## Crystals of space group Pmmm that contain chlorine compared by lattice parameter b, lattice parameter a and minimum direct gap

We calculate the lattice parameter b, lattice parameter a and minimum direct gap of 13 crystals of space group Pmmm that contain chlorine with PBE in VASP 6.6.1 and collect the values in the table below.

```
crystal	b (Å)	a (Å)	minimum direct gap (eV)
Cs2Ba2I3Cl3	6.5065	5.979	3.76
Cs2Sn2Br3Cl3	5.9012	5.772	0.64
Cs2Pb2I3Cl3	6.1738	5.699	1.35
Cs2SnPbICl5	6.1588	5.669	1.23
K2SnPbICl5	6.1417	5.614	1.09
Tl2SnPbICl5	6.1474	5.595	1.05
Cs2Sn2I3Cl3	6.0877	5.589	0.33
Rb2Sn2I3Cl3	6.0468	5.532	0.20
CsPbI2Cl	5.6640	4.705	2.45
CsSnI2Cl	5.5400	4.664	1.81
CsPbICl2	5.6227	4.625	2.92
CsGeI2Cl	5.2604	4.502	2.01
CsCdI2Cl	5.2902	4.490	1.74
```

- A larger lattice parameter a tends to go with a larger lattice parameter b.
- Cs2Sn2Br3Cl3 and Tl2SnPbICl5 go against this tendency: Cs2Sn2Br3Cl3 has the larger lattice parameter a (5.772 Å against 5.595 Å), yet its lattice parameter b is smaller (5.9012 Å against 6.1474 Å).
- Along CsGeI2Cl 5.2604 Å, CsSnI2Cl 5.5400 Å, CsPbI2Cl 5.6640 Å, one element descends its group and the lattice parameter b rises step by step.

These results say nothing about whether every crystal here can actually be made. Some are known only from calculations.